Calculated transverse speed of sound, mean nearest-neighbour distance and Poisson's ratio of crystals that contain magnesium

Calculated transverse speed of sound, mean nearest-neighbour distance and Poisson's ratio (method MACE-MPA-0, code MACE) are tabulated for 8 crystals that contain magnesium.

```
crystal	structure	transverse speed of sound (km/s)	mean nearest-neighbour distance (Å)	Poisson's ratio
MgCu7O8	Pm	1.8	1.959	0.4331
MgVO3	Cmcm	3.4	1.858	0.3525
Mg2Zn2CdO5	R3m	2.8	2.011	0.3470
MgCdSi2As2P2	C2	2.7	2.380	0.3397
MgSe	zinc blende	2.5	2.601	0.3304
MgIn4CdO8	F-43m	2.8	2.156	0.3226
Lu3MgO	Pm-3m	2.1	2.574	0.2998
MgWH2O5	P-1	2.6	1.563	0.2854
```

The highest Poisson's ratio belongs to MgCu7O8 and the lowest Poisson's ratio to MgWH2O5. No systematic dependence of the Poisson's ratio on the mean nearest-neighbour distance is apparent.